**Maximum atomic spin moments of crystals that contain tellurium**

Below are 11 crystals that contain tellurium with their maximum atomic spin moments. The values come from calculations with LDA, run in CP2K 2026.2. All structures had been relaxed with rVV10 first. That is a different method from the one used here. Mean atomic mass is fixed by the formula. It is not an output of the calculations.

```
crystal     structure  max. spin moment of an atom (μB)  mean atomic mass (u)
CrCoTe2         P-4m2                               0.0                  91.5
CrSiTe3           R-3                               3.6                  92.6
ZnCoTe2         P-4m2                               1.8                  94.9
V2Ge2Te5        P-3m1                               2.5                  98.3
VTe2        CdI2 type                               1.6                 102.0
CrTe2       CdI2 type                               3.2                 102.4
CrTe2           P-3m1                               3.2                 102.4
V2Sn2Te5        P-3m1                               2.6                 108.6
VSnTe4           P2/m                               0.0                 113.3
Zr2MoSnTe8       P2/m                               0.0                 118.2
V2Pb2Te5        P-3m1                               2.6                 128.3
```

Knowing the mean atomic mass does not help to predict the maximum atomic spin moment in this set. The mean maximum atomic spin moment is 0.9 μB for the crystals that contain tin. There are 3 of them. The mean for all other crystals is 2.3 μB.